Young's modulus, longitudinal speed of sound and Poisson's ratio of crystals that contain sulfur

Values for Young's modulus, longitudinal speed of sound and Poisson's ratio of 6 crystals that contain sulfur come from r2SCAN calculations run in VASP 6.6.1.

| crystal | structure | Young's modulus (GPa) | longitudinal speed of sound (km/s) | Poisson's ratio |
|---|---|---|---|---|
| Sn2TeS | P4/mmm | 73 | 3.907 | 0.2516 |
| Cs8TeSeS2 | C2/m | 13 | 2.323 | 0.3405 |
| Cd4Se3S | P-43m | 43 | 3.755 | 0.3657 |
| HgS | P6_3mc | 40 | 3.231 | 0.3839 |
| NbCu3S4 | I-42m | 58 | 4.969 | 0.3875 |
| NbAg3S4 | P-43m | 30 | 3.150 | 0.2966 |

A higher longitudinal speed of sound usually goes with a higher Young's modulus. An exception: NbCu3S4 has a higher longitudinal speed of sound than Sn2TeS (4.969 km/s, 3.907 km/s), and still its Young's modulus is lower (58 GPa, 73 GPa). Sn2TeS tops the table in Young's modulus with 73 GPa, while Cs8TeSeS2 sits at the bottom with 13 GPa.